Computed density of states near the Fermi level, degree of spin polarisation near the Fermi level and maximum atomic spin moment: crystals of three elements

PBEsol calculations in FLEUR MaX-R8.1 give the density of states near the Fermi level, degree of spin polarisation near the Fermi level and maximum atomic spin moment shown below for 7 crystals of three elements. Structures were relaxed beforehand with PBE.

| crystal | structure | DOS within 0.2 eV of the Fermi level (states/eV per atom) | degree of spin polarisation (%) | max. spin moment of an atom (μB) |
|---|---|---|---|---|
| Eu3CoO4 | Pm-3m | 1.3 | 82.35 | 6.540 |
| Fe5Co4Ni | P4/mmm | 0.9 | 66.44 | 2.822 |
| TiFe2Pd | P4mm | 0.8 | 58.14 | 2.868 |
| Mn2ZnNi | P4/mmm | 0.7 | 44.95 | 3.329 |
| Zr2CrB2 | P4/mbm | 0.7 | 44.37 | 0.937 |
| NiCu2Ru | P4/mmm | 1.5 | 43.08 | 0.722 |
| NbCr3C4 | Pmmm | 0.9 | 42.86 | 1.372 |

A higher degree of spin polarisation near the Fermi level mostly goes with a larger maximum atomic spin moment. This does not hold for Fe5Co4Ni and Mn2ZnNi. Although Fe5Co4Ni has the higher degree of spin polarisation near the Fermi level (66.44 % against 44.95 %), its maximum atomic spin moment of 2.822 μB is smaller than the 3.329 μB of Mn2ZnNi.